This table gives the minimum optical phonon frequency and refractive index of 12 crystals of space group P4mm as calculated with PBEsol in VASP.

```json
[
  {"crystal": "ZrTiGe2O6", "min. optical phonon at Γ (cm⁻¹)": -188, "long-wavelength refractive index": 2.49},
  {"crystal": "SrTi2SnO6", "min. optical phonon at Γ (cm⁻¹)": -101, "long-wavelength refractive index": 2.61},
  {"crystal": "BaCaTi2O6", "min. optical phonon at Γ (cm⁻¹)": -93, "long-wavelength refractive index": 2.49},
  {"crystal": "ZrTiSn2O6", "min. optical phonon at Γ (cm⁻¹)": -67, "long-wavelength refractive index": 2.64},
  {"crystal": "K2TaNbO6", "min. optical phonon at Γ (cm⁻¹)": -63, "long-wavelength refractive index": 2.40},
  {"crystal": "Ti2GePbO6", "min. optical phonon at Γ (cm⁻¹)": 14, "long-wavelength refractive index": 2.52},
  {"crystal": "Ca2TiSnO6", "min. optical phonon at Γ (cm⁻¹)": 21, "long-wavelength refractive index": 2.19},
  {"crystal": "CsKIBr", "min. optical phonon at Γ (cm⁻¹)": 24, "long-wavelength refractive index": 1.65},
  {"crystal": "SrMg2N2", "min. optical phonon at Γ (cm⁻¹)": 59, "long-wavelength refractive index": 2.39},
  {"crystal": "MgHfO3", "min. optical phonon at Γ (cm⁻¹)": 69, "long-wavelength refractive index": 1.98},
  {"crystal": "MgTiO3", "min. optical phonon at Γ (cm⁻¹)": 86, "long-wavelength refractive index": 2.06},
  {"crystal": "Sr2H2BrCl", "min. optical phonon at Γ (cm⁻¹)": 90, "long-wavelength refractive index": 1.97}
]
```

As a rule, where the minimum optical phonon frequency is higher, the refractive index is lower. Compare ZrTiSn2O6 with ZrTiGe2O6: although ZrTiSn2O6 has the higher minimum optical phonon frequency, -67 cm⁻¹ as opposed to -188 cm⁻¹, its refractive index (2.64) is higher than that of ZrTiGe2O6 (2.49). A further exception is MgTiO3: its minimum optical phonon frequency of 86 cm⁻¹ is higher than that of CsKIBr (24 cm⁻¹), yet its refractive index of 2.06 is higher than that of CsKIBr, which is 1.65. In the minimum optical phonon frequency column, the top value is found for Sr2H2BrCl and the bottom value for ZrTiGe2O6, 90 cm⁻¹ and -188 cm⁻¹ respectively. In the phonon table, negative frequencies stand for imaginary ones. An imaginary frequency means that the structure is not stable in this form.